# Calculated effective electron mass and refractive index of crystals that contain hydrogen

This table holds the effective electron mass and refractive index that I calculated for 11 crystals that contain hydrogen. The calculations were done with r2SCAN in the unnamed plane-wave code.

| crystal | structure | electron mass (mₑ) | long-wavelength refractive index |
|---|---|---|---|
| Cd2H3F | Pn-3m | 0.335 | 2.495 |
| Cd4H5F3 | P-43m | 0.342 | 2.305 |
| Ac4AsPH4Br2 | C2/m | 0.382 | 2.575 |
| La2HSe2F | P-6m2 | 0.437 | 2.542 |
| La2HSeSF | P3m1 | 0.457 | 2.489 |
| La2HSeSF | P-6m2 | 0.465 | 2.489 |
| NaLiH4N2 | Fdd2 | 0.477 | 1.596 |
| CsRb3H4 | Pm-3m | 0.494 | 1.643 |
| LiH2N | I-4 | 0.557 | 1.612 |
| Cs2LiGaH4F2 | C2/m | 0.610 | 1.697 |
| Cd2HF3 | Pn-3m | 0.856 | 1.821 |

Sorting by effective electron mass shows a tendency: the crystals with a larger effective electron mass mostly have a lower refractive index. Cd2HF3 and NaLiH4N2 are an exception. Cd2HF3 has the larger effective electron mass (0.856 mₑ against 0.477 mₑ). Yet its refractive index is higher, at 1.821 against 1.596. Among the entries, 3 crystals contain lithium. Their mean refractive index comes to 1.635, while the remaining crystals give 2.295. Of all the crystals, Ac4AsPH4Br2 has the highest refractive index, at 2.575, and NaLiH4N2 has the lowest, at 1.596.